**Crystals of space group P4_2/mnm that contain oxygen: elastic constant C44 and minimum direct gap**

The table covers 6 crystals of space group P4_2/mnm that contain oxygen. Its columns give the elastic constant C44 and minimum direct gap, as calculated with r2SCAN in the unnamed code.

```
crystal  C44 (GPa)  minimum direct gap (eV)
SiO2        256.98                    6.512
MgO          48.63                    4.171
GeO2        158.30                    2.514
MgSb2O6     107.42                    2.115
SnO2         99.47                    1.768
CdO          15.08                    0.170
```

The minimum direct gap ranges from 0.170 eV for CdO to 6.512 eV for SiO2. The table shows a tendency. The higher the elastic constant C44, the larger the minimum direct gap, in most cases. Compare MgSb2O6 and MgO. The elastic constant C44 is 107.42 GPa for MgSb2O6 and 48.63 GPa for MgO. The minimum direct gap is 2.115 eV for MgSb2O6 and 4.171 eV for MgO. So MgSb2O6 has the higher elastic constant C44 but the smaller minimum direct gap. Only one element changes in the series SiO2 6.512 eV, GeO2 2.514 eV, SnO2 1.768 eV. Each step down the group lowers the minimum direct gap.